## Mean nearest-neighbour distance and surface energy of films with (001) faces

We calculated the mean nearest-neighbour distance and surface energy of 11 films with (001) faces with PET-OMAD-S, using UPET, and the results are collected in the table.

```
crystal      crystal structure    film  mean nearest-neighbour distance (Å)  surface energy (J/m²)
PbSe(001)            rock salt  12.4 Å                               2.8585                   0.20
Hf2Cu(001)              I4/mmm  16.5 Å                               2.7789                   2.28
Pt(001)                    fcc   3.9 Å                               2.6862                   2.10
SrSi2(001)              P4_332   8.1 Å                               2.6331                   0.81
RuTe2(001)                Pa-3   9.7 Å                               2.5727                   0.97
AlAs(001)            rock salt   7.9 Å                               2.5671                   0.57
Cu(001)                    fcc  14.3 Å                               2.5044                   1.88
InN(001)             rock salt  13.9 Å                               2.3113                   0.84
PtP2(001)                 Pa-3  11.4 Å                               2.2427                   1.55
ScN(001)             rock salt  15.7 Å                               2.1987                   1.36
SiGeO4(001)             P2_1/c   9.4 Å                               1.7314                   1.78
```

The largest mean nearest-neighbour distance in the table belongs to PbSe(001), at 2.8585 Å, and the smallest to SiGeO4(001), at 1.7314 Å. Between the surface energy and the mean nearest-neighbour distance there is no clear relation in this table.